This table collects the Fermi velocity and formation energy of 9 crystals of three elements. Each value was calculated in GPAW 26.7.0 with PBEsol.

| crystal | mean Fermi velocity (×10⁵ m/s) | formation energy (eV/atom) |
|---|---|---|
| Hg2PH (R3m) | 5.2 | 0.40 |
| Co2NiPd (P4/mmm) | 2.8 | 0.08 |
| ZnGeTe2 (R-3m) | 7.8 | -0.13 |
| SrLi2Ga (R-3m) | 4.1 | -0.17 |
| PdPtSe2 (P-3m1) | 4.7 | -0.21 |
| MnAlMo (I4mm) | 3.4 | -0.22 |
| Ca2CuGe (Amm2) | 3.7 | -0.39 |
| BeGaPt2 (Heusler) | 7.3 | -0.56 |
| Zr2HC (R-3m) | 4.3 | -0.79 |

Of all entries, Hg2PH shows the highest formation energy and Zr2HC the lowest, with values of 0.40 eV/atom and -0.79 eV/atom. Knowing the formation energy of a crystal in this table gives no clear indication of its Fermi velocity.